# Outward shift of the neighbours and maximum shift of a host atom of gallium vacancies in crystals that contain selenium

This table holds 11 gallium vacancies in crystals that contain selenium. Each row gives the outward shift of the neighbours and maximum shift of a host atom, calculated with PET-OMat-S in UPET 0.3.1.

| crystal | crystal structure | defect | mean outward shift of neighbours (Å) | max. shift of a host atom (Å) |
|---|---|---|---|---|
| Ga2TeSe | – | Ga vacancy (next to 1 Ga and 3 Se), sheet, cell of 35 atoms | -0.634 | 1.783 |
| Ga2SeS | – | Ga vacancy (next to 1 Ga and 3 Se), sheet, cell of 35 atoms | -0.325 | 1.364 |
| GaSe | – | Ga vacancy, sheet, cell of 35 atoms | -0.648 | 1.202 |
| Ga4In2SeS5 | – | Ga vacancy (site 3 of 4), sheet, cell of 35 atoms | -0.675 | 1.188 |
| Ga2SeS2 | I4_1md | Ga vacancy, cell of 39 atoms | -0.300 | 1.061 |
| Ga2Se3 | Cc | Ga vacancy (site 2 of 2), cell of 29 atoms | -0.358 | 1.018 |
| GaInSe2 | – | Ga vacancy, sheet, cell of 47 atoms | -0.350 | 0.864 |
| SrGa2Se4 | Cccm | Ga vacancy, cell of 27 atoms | -0.171 | 0.723 |
| Ga2BiSe4 | P4/nnc | Ga vacancy (site 1 of 2), cell of 27 atoms | 0.244 | 0.652 |
| NaGaSe2 | I4/mcm | Ga vacancy, cell of 31 atoms | 0.006 | 0.308 |
| Ga2FeSe4 | P-42m | Ga vacancy, cell of 27 atoms | -0.108 | 0.189 |

As a rule, a larger maximum shift of a host atom comes with a smaller outward shift of the neighbours. The rule is a tendency, not a law. The Ga vacancy in Ga4In2SeS5 has a maximum shift of a host atom of 1.188 Å and an outward shift of the neighbours of -0.675 Å. The Ga vacancy in Ga2TeSe has a larger maximum shift of a host atom, 1.783 Å. Its outward shift of the neighbours, -0.634 Å, is nonetheless larger. This pair goes against the trend.